### Crystals that contain tellurium: calculated mean nearest-neighbour distance, density and formation energy

Here we compare 13 crystals that contain tellurium in terms of their mean nearest-neighbour distance, density and formation energy. The values were computed with PBEsol, using VASP. The mean atomic mass column needs no calculation, since it is fixed by the formula of each crystal.

```
crystal               mean atomic mass (u)  mean nearest-neighbour distance (Å)  density (g/cm³)  formation energy (eV/atom)
Mg6Te5Se (Cm)                         71.9                                2.717             3.72                     -0.8804
Mg2Zn2Te3S (Cm)                       74.3                                2.529             4.43                     -0.6856
ZnCd3TeS3 (R3m)                       78.3                                2.452             5.11                     -0.5544
KLiCu2Te2 (P-3m1)                     71.4                                2.773             5.27                     -0.5470
Zn6TeSe4S (P3m1)                      72.3                                2.427             5.27                     -0.6207
Cu2HgSiTeSeS2 (Cm)                    78.3                                2.313             6.00                     -0.2823
Mg2Cd2Te3Se (Pmmm)                    91.9                                2.874             6.02                     -0.5999
CdCu2SnTe4 (I-42m)                   108.6                                2.619             6.11                     -0.1694
Zn3Hg3TeSe2S3 (P31m)                  98.3                                2.425             6.59                     -0.3958
Zn2CdHg2Te5 (Imm2)                   128.2                                2.727             6.70                     -0.2767
Cd3Hg3Te3Se2S (Cm)                   126.0                                2.639             6.78                     -0.2809
GaAgHg2Te4 (I-4)                     136.1                                2.700             7.04                     -0.1818
CoCuTe4 (P2_1/c)                     105.5                                2.558             8.17                     -0.1597
```

On the whole, the density is higher in crystals whose formation energy is higher, although not in every case. Compare CdCu2SnTe4 with Cd3Hg3Te3Se2S. Although CdCu2SnTe4 has the higher formation energy (-0.1694 eV/atom versus -0.2809 eV/atom), its density of 6.11 g/cm³ is lower than that of Cd3Hg3Te3Se2S, which is 6.78 g/cm³.